We calculated the density of states near the Fermi level and mean nearest-neighbour distance of 13 crystals of space group R-3m with LDA, using SIESTA 5.4.2, and collected the results in the table.

| crystal | DOS within 0.2 eV of the Fermi level (states/eV per atom) | mean nearest-neighbour distance (Å) |
|---|---|---|
| Al4NiAgRu2 | 0.49 | 2.49 |
| Hf2CO | 0.25 | 2.24 |
| Al4Cu | 0.37 | 2.64 |
| CoPtO2 | 0.18 | 1.90 |
| CoNiO2 | 0.60 | 1.81 |
| Ta2Nb3C5 | 0.36 | 2.21 |
| Y2C | 0.92 | 2.43 |
| LiSn2As2 | 0.30 | 2.71 |
| CoPdO2 | 0.21 | 1.89 |
| TaNbC2 | 0.33 | 2.21 |
| Ag | 0.26 | 2.83 |
| NbCu | 0.83 | 2.70 |
| Pt3Te4 | 0.33 | 2.65 |

Knowing the density of states near the Fermi level of a crystal here tells you little about its mean nearest-neighbour distance. A series in which one element moves down its group shows the density of states near the Fermi level decreasing at every step: CoNiO2 0.60 states/eV per atom, CoPdO2 0.21 states/eV per atom, CoPtO2 0.18 states/eV per atom. The highest density of states near the Fermi level in the table belongs to Y2C (0.92 states/eV per atom), the lowest to CoPtO2 (0.18 states/eV per atom).